### Calculated gap between filled and empty levels and change in volume per atom of point defects in crystals that contain titanium

Here we look at 9 point defects in crystals that contain titanium. Their gap between filled and empty levels and change in volume per atom, as listed below, are results of calculations with r2SCAN, performed in the unnamed code.

| crystal | crystal structure | defect | gap between filled and empty levels (eV) | change in volume (%) |
|---|---|---|---|---|
| TiFe4Si3 | P4/mmm | Sb-doped, cell of 32 atoms | 0.0 | 2.8 |
| BaTiO3 | Amm2 | Sn-doped, cell of 40 atoms | 2.8 | 0.8 |
| Ti3Pb2O8 | C2/m | Ga-doped, cell of 26 atoms | 0.2 | -0.7 |
| MgTiO3 | R-3 | Li-doped, cell of 40 atoms | 0.0 | 0.2 |
| CaTiO3 | Pnma | 25% Ta | 0.0 | 2.7 |
| TiZnO3 | R-3 | 12.5% Cd | 3.5 | 1.9 |
| SrTiO3 | I4/mcm | Cu-doped, cell of 40 atoms | 0.0 | -0.6 |
| Ba2ZrTiO6 | P4mm | Sr-doped, cell of 30 atoms | 2.9 | -0.8 |
| TiO2 | Pbcn | N-doped, cell of 24 atoms | 1.5 | 1.1 |

Knowing the gap between filled and empty levels of a crystal in this table does not allow a reliable guess at its change in volume per atom. Of the crystals in the table, Sb-doped TiFe4Si3 has the largest change in volume per atom, 2.8 %, and Sr-doped Ba2ZrTiO6 has the smallest, -0.8 %.